Minimum optical phonon frequency, shear modulus and bulk modulus for crystals of four elements

The minimum optical phonon frequency, shear modulus and bulk modulus of 10 crystals of four elements were calculated with CHGNet 0.3.0+D3(BJ) in the chgnet package and are listed below.

```
crystal,structure,min. optical phonon at Γ (cm⁻¹),shear modulus (GPa),bulk modulus (GPa)
ZrHfMo2O8,P2/m,-163.3,81,239.17
Sc3In3WO12,R3,91.3,51,145.69
Li2TaAsO6,R3,91.5,36,84.57
LiV4BiO12,P-1,-57.7,27,64.68
Li2TaSbO6,R3,95.0,16,66.56
RbKMnF4,I4mm,69.4,16,43.31
ZnCdSeS,P3m1,54.4,14,59.66
CsKMnF4,I4mm,53.2,14,37.49
KMnTlF4,I4mm,52.4,13,43.37
MgZnSeS,P3m1,54.4,10,56.50
```

Minimum optical phonon frequency: maximum 95.0 cm⁻¹ (Li2TaSbO6), minimum -163.3 cm⁻¹ (ZrHfMo2O8). There is no clear relation between the minimum optical phonon frequency and the bulk modulus of these crystals. Negative entries in the phonon table denote imaginary frequencies. Their presence shows that the structure is not stable in this form. Some of these crystals exist only on paper, and calculations of this kind do not show which of them can be made.